The values of mean nearest-neighbour distance, density and formation energy shown here for 11 crystals that contain phosphorus were obtained from calculations with PBE, run in CP2K. The mean atomic mass depends only on the formula of a crystal and is therefore not part of the calculated results.

```
crystal	mean nearest-neighbour distance (Å)	density (g/cm³)	formation energy (eV/atom)	mean atomic mass (u)
Au4SiPbP4 (Amm2)	2.378	9.2	-0.04	114.7
PbSb2P2I2 (R3m)	2.953	6.1	0.08	109.5
Ga2Tl2SbAsP2 (Pmm2)	2.549	6.0	-0.03	100.9
BaPd2P2 (P4/mmm)	2.658	6.4	-0.76	82.4
In3BAs2P2 (Pm)	2.352	4.9	0.07	70.9
Ga5InAs4P2 (Pm)	2.456	4.8	-0.34	68.8
AlIn3P4 (Amm2)	2.485	4.1	-0.36	61.9
Sr3BPO3 (P6_3/mmc)	2.072	3.7	-2.32	44.1
Ga3BP4 (P-43m)	2.179	3.9	-0.31	43.0
CrP (NiAs type)	2.326	5.6	-0.48	41.5
Ga5BP3N3 (Cm)	1.991	4.6	-0.11	41.2
```

Among these crystals, PbSb2P2I2 has the largest mean nearest-neighbour distance, 2.953 Å, and Ga5BP3N3 has the smallest, 1.991 Å. Crystals with a larger mean nearest-neighbour distance tend to have a higher mean atomic mass as well, though not in every case. The comparison of BaPd2P2 with Au4SiPbP4 runs against the tendency: the mean nearest-neighbour distance of BaPd2P2 is larger (2.658 Å against 2.378 Å), whereas its mean atomic mass is lower (82.4 u against 114.7 u). Au4SiPbP4 and In3BAs2P2 have nearly the same mean nearest-neighbour distance (2.378 Å and 2.352 Å), yet their mean atomic masses differ clearly: 114.7 u and 70.9 u.